Crystals of space group Pm: formation energy and volume per atom

We calculated the formation energy and volume per atom of 8 crystals of space group Pm with PBE, using CP2K, and collected the results in the table below.

| crystal | formation energy (eV/atom) | volume per atom (Å³) |
|---|---|---|
| SiGe | 0.023 | 22.046 |
| Zr2Ta3NbSn2 | -0.056 | 20.206 |
| Zr2CoCu | -0.237 | 17.029 |
| Pt4SiGe3 | -0.491 | 16.600 |
| CoPt3Si2Ge2 | -0.492 | 15.220 |
| Ti2V2PdSi3 | -0.458 | 14.777 |
| Ni3PdPt2SiGe2 | -0.413 | 13.886 |
| ZrHf4TiN4 | -1.573 | 13.580 |

For the volume per atom, the range runs from 13.580 Å³ for ZrHf4TiN4 up to 22.046 Å³ for SiGe. The formation energy and the volume per atom mostly move together here. A crystal with a higher formation energy usually also has a larger volume per atom. One exception is Ni3PdPt2SiGe2 compared with Pt4SiGe3: Ni3PdPt2SiGe2 has the higher formation energy of the two (-0.413 eV/atom against -0.491 eV/atom), yet its volume per atom is smaller (13.886 Å³ against 16.600 Å³). One limit to keep in mind: calculations of this kind do not show whether a crystal can be made, and some of these exist only on paper.